### Crystals of three elements and their calculated density and volume per atom

The following table covers 11 crystals of three elements. Their density and volume per atom are not measured values but results of MACE-MPA-0 calculations that I carried out with MACE. Unlike the other columns, the mean atomic mass was not calculated but derived from the formula of each crystal.

```
crystal             density (g/cm³)  mean atomic mass (u)  volume per atom (Å³)
Ta2CoO6 (P4_2/mnm)              8.1                 57.43                 11.82
Lu4Ti3O12 (R-3)                 8.0                 54.50                 11.30
VCo3N (P4/mmm)                  7.8                 48.35                 10.33
TiMoC (R3m)                     6.9                 51.94                 12.49
SrHgO2 (R-3m)                   6.3                 80.05                 21.23
W3MoO12 (I4mm)                  6.0                 52.47                 14.50
Ag3PO4 (R3c)                    6.0                 52.32                 14.53
Ti3BeGa2 (P-3m1)                5.5                 48.68                 14.74
NbInO4 (I-4m2)                  5.2                 45.29                 14.58
Al3In2As5 (R3m)                 4.4                 68.52                 25.65
Al2NiS4 (C2/m)                  3.4                 34.41                 16.72
```

- Al3In2As5 has the largest volume per atom in the table, at 25.65 Å³, while VCo3N has the smallest, at 10.33 Å³.
- As a tendency, the density and the volume per atom run in opposite directions: the crystals whose density is higher mostly have a volume per atom that is smaller.
- Compared with NbInO4, SrHgO2 has a higher density, 6.3 g/cm³ against 5.2 g/cm³. Its volume per atom, however, is larger: 21.23 Å³ for SrHgO2 and 14.58 Å³ for NbInO4.
- SrHgO2 has a larger volume per atom than NbInO4 but is still denser, since its atoms are heavier on average (80.05 u against 45.29 u).